## Table of mean nearest-neighbour distance and surface energy for films with (111) faces

This exercise uses 8 films with (111) faces. Their mean nearest-neighbour distance and surface energy come from calculations with MACE-MPA-0 in MACE 0.3.16.

```
crystal     crystal structure   film  mean nearest-neighbour distance (Å)  surface energy (J/m²)
Li3As(111)         Cu3Au type  4.5 Å                                 2.67                   0.47
Fe3Pt(111)         Cu3Au type  6.5 Å                                 2.60                   1.78
W(111)                    bcc  7.3 Å                                 2.63                   3.95
Te(111)                 Pm-3m  7.3 Å                                 3.06                   0.30
PdTe2(111)               Pa-3  7.6 Å                                 2.68                   0.43
Ru2P(111)        antifluorite  6.3 Å                                 2.39                   1.65
K2S(111)         antifluorite  8.5 Å                                 3.25                   0.19
Ni(111)                   fcc  8.0 Å                                 2.48                   2.63
```

Of all the crystals, W(111) has the highest surface energy. It is 3.95 J/m². At the other end stands K2S(111), with 0.19 J/m². The surface energy and the mean nearest-neighbour distance mostly move in opposite ways. A crystal with a higher surface energy usually has a smaller mean nearest-neighbour distance. Not every pair follows the trend. Take W(111) and Ru2P(111), with a surface energy of 3.95 J/m² and 1.65 J/m². The mean nearest-neighbour distance values are 2.63 Å and 2.39 Å. So the mean nearest-neighbour distance of W(111) is larger, against the trend.